## Calculated defect formation energy and density of states near the Fermi level for point defects in crystals that contain carbon

For 10 point defects in crystals that contain carbon, we calculated the defect formation energy and density of states near the Fermi level with PBEsol, using VASP. The results are collected in the table that follows.

| crystal | crystal structure | defect | defect formation energy (eV) | DOS within 0.4 eV of the Fermi level (states/eV per atom) |
|---|---|---|---|---|
| Ta3AlC2 | P6_3/mmc | C-on-Al antisite, cell of 48 atoms | 5.01 | 0.25 |
| Ge6SnC | P3m1 | Sn vacancy, cell of 31 atoms | 3.36 | 0.19 |
| NbC | I4/mmm | O interstitial, −0.8% biaxial strain in the (001) plane, cell of 33 atoms | 2.07 | 0.33 |
| NbW2CN2 | C2 | N interstitial, cell of 25 atoms | 4.32 | 0.27 |
| Nb2CS | P6_3/mmc | Nb vacancy, cell of 31 atoms | 1.98 | 0.38 |
| NbVC | P3m1 | Nb vacancy, cell of 26 atoms | 4.52 | 0.65 |
| Hf3TiC4 | C2/m | Hf-on-Ti antisite, cell of 32 atoms | -0.41 | 0.15 |
| Zr3CN2 | P-3m1 | N-on-C antisite, cell of 24 atoms | -2.02 | 0.29 |
| HfTi2CN2 | P-3m1 | Hf vacancy, cell of 23 atoms | 3.82 | 0.22 |
| Si5Ge2C | Pmm2 | Si vacancy (site 3 of 3), cell of 31 atoms | 2.41 | 0.20 |

Among these crystals, no consistent link between the defect formation energy and the density of states near the Fermi level stands out. The 4 crystals that contain niobium have a mean density of states near the Fermi level of 0.41 states/eV per atom, while the rest average 0.22 states/eV per atom. All defects are treated as neutral, with energies given for atoms exchanged with the pure elements.